Elastic constant C13 and longitudinal speed of sound in crystals that contain niobium, calculated values

Each row gives one of 20 crystals that contain niobium, with the elastic constant C13 and longitudinal speed of sound calculated with PBEsol in VASP 6.6.1.

\begin{tabular}{lrr}
\hline
crystal & C13 (GPa) & longitudinal speed of sound (km/s) \\
\hline
Li3NbTe3Se (R3m) & 7.9 & 1.930 \\
CsNbO3 (P4mm) & 46.0 & 4.633 \\
TaNbP2 (P4/mmm) & 52.0 & 5.916 \\
Sr2NbSnO6 (P4/mmm) & 54.6 & 6.246 \\
ZrTiNbN3 (I4mm) & 116.5 & 8.342 \\
NbNiGe (P6\_3mc) & 122.7 & 5.888 \\
HfNb2CN2 (I4/mmm) & 124.5 & 7.225 \\
Nb2C (CdI2 type) & 128.8 & 6.276 \\
NbGaN2 (P3m1) & 129.8 & 6.519 \\
MgNbPt2 (P4/mmm) & 131.5 & 4.777 \\
Nb5WMo4 (P4/mmm) & 150.3 & 5.806 \\
NbN (rock salt) & 158.8 & 7.924 \\
NbAlCoRu (P4mm) & 160.0 & 6.140 \\
NbAl2Ru3 (P-3m1) & 163.7 & 6.646 \\
Nb3Al2W3 (R32) & 165.7 & 5.520 \\
NbW2Mo (P4mm) & 175.0 & 5.515 \\
ZrNb2MoN4 (P-3m1) & 185.7 & 8.316 \\
Nb6CN2 (P-31m) & 189.9 & 7.319 \\
NbCo2Ir (P4/mmm) & 198.3 & 6.163 \\
NbRu (P4/mmm) & 208.3 & 5.702 \\
\hline
\end{tabular}

The highest elastic constant C13 is found for NbRu and the lowest for Li3NbTe3Se, with 208.3 GPa and 7.9 GPa. No clear link between the elastic constant C13 and the longitudinal speed of sound appears in these data. Averaged over the 3 crystals that contain ruthenium, the elastic constant C13 is 177.3 GPa, against 125.8 GPa for the rest.